A table of transverse speed of sound and shear modulus for crystals that contain manganese

Here we summarize SevenNet-l3i5 calculations in SevenNet of the transverse speed of sound and shear modulus for 14 crystals that contain manganese.

```
crystal             transverse speed of sound (km/s)  shear modulus (GPa)
MnCdTe2 (I-42d)                                 1.50                11.55
NbMnInCo (F-43m)                                1.71                26.33
MnZn3 (Cu3Au type)                              1.83                24.90
ScZrVMn (Pmmm)                                  2.03                23.62
MnCrSb2 (Pnnm)                                  2.14                33.34
MnFePd6 (Fm-3m)                                 2.54                67.44
Mn6AlIn (Pm-3)                                  2.68                56.03
Ti2MnCo (P4/mmm)                                2.83                53.08
MnCoNi6 (Pmm2)                                  2.97                77.83
Mn5B2 (C2/c)                                    3.16                74.79
MnCo4Ni3 (P-4m2)                                3.19                89.09
MnSi (CsCl type)                                3.20                63.24
MnFe6 (C2/m)                                    3.34                95.47
Mn2CrGaN (P4/mmm)                               3.48                91.31
```

- On the whole, a higher shear modulus goes with a higher transverse speed of sound, but not in every case.
- The trend does not hold for MnCoNi6 and MnSi. With 77.83 GPa against 63.24 GPa, MnCoNi6 has the higher shear modulus, and still its transverse speed of sound, at 2.97 km/s, is lower than that of MnSi, at 3.20 km/s.
- The shear modulus spans from 11.55 GPa for MnCdTe2 to 95.47 GPa for MnFe6.